Formation energy, mean nearest-neighbour distance and Debye temperature of crystals of three elements

The table lists formation energy, mean nearest-neighbour distance and Debye temperature for 8 crystals of three elements. All values were calculated at the PET-OMat-S level with UPET.

```
crystal  structure  formation energy (eV/atom)  mean nearest-neighbour distance (Å)  elastic Debye temperature (K)
InAlN2        P3m1                     −0.5944                                1.967                          521.4
V6WN7          R-3                     −0.9000                                2.025                          584.0
Sc5GaN6       C2/m                     −1.6265                                2.220                          765.8
Lu3TlC       Pm-3m                     −0.5530                                2.587                          305.5
Nb2NiPt       Pmm2                     −0.3677                                2.755                          319.5
TaNbW2       F-43m                     −0.0515                                2.809                          272.6
In2NiAg    Heusler                      0.0380                                2.865                          168.1
Lu3Sc5S      P-62m                     −0.3596                                2.962                          251.4
```

Among the crystals listed, formation energy is highest for In2NiAg and lowest for Sc5GaN6, with 0.0380 eV/atom and −1.6265 eV/atom respectively. In most cases, the higher the Debye temperature, the lower the formation energy. Nb2NiPt departs from the tendency relative to Lu3TlC: Debye temperature 319.5 K against 305.5 K, formation energy −0.3677 eV/atom against −0.5530 eV/atom. Its formation energy is thus higher although its Debye temperature is higher. The 3 crystals that contain nitrogen have a mean formation energy of −1.0403 eV/atom. For the others, the mean is −0.2588 eV/atom.